Below are the effective hole mass and effective electron mass of 8 crystals that contain nitrogen. None of these values is measured: each was calculated with PBEsol, using VASP.

| crystal | structure | hole mass (mₑ) | electron mass (mₑ) |
|---|---|---|---|
| GaInC3N6 | R3c | 1.9 | 0.877 |
| ScAl2N3 | Cm | 0.7 | 0.789 |
| Sc3Al2N5 | Immm | 0.4 | 0.302 |
| InBN2 | Cm | 0.4 | 0.199 |
| MgZn2Al2Si3N8 | Pm | 1.0 | 0.352 |
| Zr2SiN4 | Imma | 0.6 | 0.362 |
| InBN2 | R-3m | 0.5 | 1.104 |
| SiGe3Sn2N8 | Cm | 0.8 | 0.179 |

The largest effective electron mass here is that of InBN2 (R-3m), 1.104 mₑ, and the smallest is found for SiGe3Sn2N8, 0.179 mₑ. In this table there is no clear relation between the effective electron mass and the effective hole mass. For the 3 crystals that contain silicon, the mean effective electron mass comes to 0.298 mₑ. For all other crystals it is 0.654 mₑ.

Some of the crystals considered here are hypothetical, and calculations of this sort do not reveal which of them could be made.